### The band gaps of crystals of space group Cm

Calculations with GPAW with local orbitals at the LDA level furnish the band gaps of the 9 crystals of space group Cm collected in the following table. The column giving the mean atomic mass is derived from the formula, not from the calculations.

```
crystal    mean atomic mass (u)  band gap (eV)
GaInSb2                   107.0          0.000
ZnHg2SeS2                 101.6          0.000
ZnSn2SeS2                  74.3          0.200
GaAlSb2                    85.1          0.330
ZnPb2SeS2                 103.8          0.573
GaInS3                     56.1          0.880
ZnCd2SeS2                  72.2          0.884
GaAl3As4                   56.3          1.032
Mg2ZnSeS2                  42.8          2.323
```

A larger band gap tends to go with a lower mean atomic mass in this table. Compare ZnPb2SeS2 with ZnSn2SeS2. With 0.573 eV against 0.200 eV, ZnPb2SeS2 has a larger band gap, yet its mean atomic mass of 103.8 u is higher than the 74.3 u of ZnSn2SeS2.